For 13 crystals of three elements, we calculated the formation energy and volume per atom with PBEsol, using VASP, and the results are collected in the table below.

| crystal | structure | formation energy (eV/atom) | volume per atom (Å³) |
|---|---|---|---|
| K3Ag3P2 | Pmmm | 0.306 | 36.733 |
| Cd2TeSe | P6_3mc | -0.450 | 31.167 |
| CdNiTe2 | Cm | -0.088 | 27.309 |
| LiNbS3 | R-3c | -0.919 | 19.104 |
| ZrTiTa12 | R-3 | 0.048 | 17.838 |
| MgAg6P4 | P-6m2 | 0.117 | 16.809 |
| Ni3Ag3Sn2 | R3m | 0.093 | 15.337 |
| K2MnF6 | Fm-3m | -2.709 | 14.978 |
| BaReO3 | P6_3/mmc | -1.972 | 14.891 |
| Hf8C3N3 | C2/m | -1.293 | 13.411 |
| TaIrO4 | Pmn2_1 | -1.843 | 11.253 |
| Sc5VN6 | P-3m1 | -1.939 | 10.618 |
| LiCuO2 | P3m1 | -1.011 | 9.430 |

The values of the formation energy span from -2.709 eV/atom, found for K2MnF6, to 0.306 eV/atom, found for K3Ag3P2. In general, the formation energy is higher where the volume per atom is larger, although the trend is not strict. An exception is K2MnF6: its volume per atom is larger than that of LiCuO2 (14.978 Å³ against 9.430 Å³), yet its formation energy is lower (-2.709 eV/atom against -1.011 eV/atom). For the 3 crystals that contain silver, the mean formation energy comes to 0.172 eV/atom, against -1.218 eV/atom for all others.